### Values of electron affinity, ionisation energy and mean nearest-neighbour distance for sheets that contain tin

Calculated electron affinity, ionisation energy and mean nearest-neighbour distance are given here for 13 sheets that contain tin. The method is rev-vdW-DF2, and the program is VASP.

```
crystal            form  electron affinity (eV)  ionisation energy (eV)  mean nearest-neighbour distance (Å)
Sn2AsBr    single layer                   4.748                   5.295                                 2.77
Sn4TeSe2S      2 layers                   3.854                   4.268                                 2.76
SnSe2      single layer                   5.464                   6.159                                 2.74
Sn2SeS         2 layers                   3.817                   4.568                                 2.68
HfSn2Se5S  single layer                   5.773                   6.067                                 2.66
GeSnSe2        4 layers                   4.213                   4.872                                 2.64
SnS            5 layers                   3.711                   4.605                                 2.64
PtSn3Se8   single layer                   5.071                   5.955                                 2.61
PtSnSe3S       2 layers                   5.210                   5.665                                 2.51
GeSnS2         2 layers                   4.074                   4.950                                 2.50
Pt2SnS6    single layer                   4.863                   6.296                                 2.42
MnSnP2S6       2 layers                   4.610                   5.614                                 2.19
SnF4       single layer                   6.938                  10.844                                 1.97
```

The table shows a tendency. As the electron affinity grows, the ionisation energy mostly grows as well. Compare Sn4TeSe2S with SnS. The electron affinity of Sn4TeSe2S is larger: 3.854 eV against 3.711 eV. The ionisation energy of Sn4TeSe2S is lower: 4.268 eV against 4.605 eV. The ionisation energy is highest for SnF4 (10.844 eV). It is lowest for Sn4TeSe2S (4.268 eV).